Here I have collected density of states near the Fermi level and work function for 6 films that contain titanium. All values were calculated with HSE06, using the unnamed code. Before these calculations, all structures were relaxed with r2SCAN.

```
crystal	crystal structure	film	DOS within 0.2 eV of the Fermi level (states/eV per atom)	work function (eV)
TiAl4Co(010)	Amm2	3.9 Å	0.48	4.36
HfTiNbN3(11-20)	P3m1	9.3 Å	0.31	2.87
TiSi(110)	Pnma	9.5 Å	0.29	4.00
ZrTiC2(11-20)	R-3m	8.0 Å	0.25	3.75
Hf2Ti2C3N(11-20)	R-3m	4.7 Å	0.25	3.68
Hf2TiN3(100)	P2_1/m	5.4 Å	0.19	3.85
```

Across these crystals, the density of states near the Fermi level does not follow the work function in any obvious way.